Calculated formation energy and density of states near the Fermi level for crystals that contain gold

Table of formation energy and density of states near the Fermi level for 9 crystals that contain gold. The calculations were done in GPAW with PBEsol.

| crystal | structure | formation energy (eV/atom) | DOS within 0.2 eV of the Fermi level (states/eV per atom) |
|---|---|---|---|
| Sr2AuC | Cmcm | 0.23 | 0.71 |
| V3Au | Cu3Au type | 0.03 | 1.66 |
| Ag2Au3 | Immm | −0.04 | 0.25 |
| GaInAu4 | C2 | −0.16 | 0.29 |
| LiAu3 | I4/mmm | −0.34 | 0.23 |
| NaAu2 | cubic Laves | −0.32 | 0.23 |
| AlAuSn2 | P-3m1 | −0.13 | 0.38 |
| LiAu | CsCl type | −0.50 | 0.25 |
| AuPdGe2 | Pmn2_1 | −0.22 | 0.39 |

Sr2AuC comes out with the highest formation energy, 0.23 eV/atom. The lowest formation energy belongs to LiAu, at −0.50 eV/atom. In most cases the crystal with the higher density of states near the Fermi level also has the higher formation energy. Compare AuPdGe2 with Ag2Au3: density of states near the Fermi level is 0.39 states/eV per atom and 0.25 states/eV per atom, formation energy is −0.22 eV/atom and −0.04 eV/atom. So AuPdGe2 has the higher density of states near the Fermi level but the lower formation energy. LiAu also goes against the trend when compared with NaAu2. It has the higher density of states near the Fermi level, 0.25 states/eV per atom to 0.23 states/eV per atom, and still its formation energy of −0.50 eV/atom is lower than the −0.32 eV/atom found for NaAu2.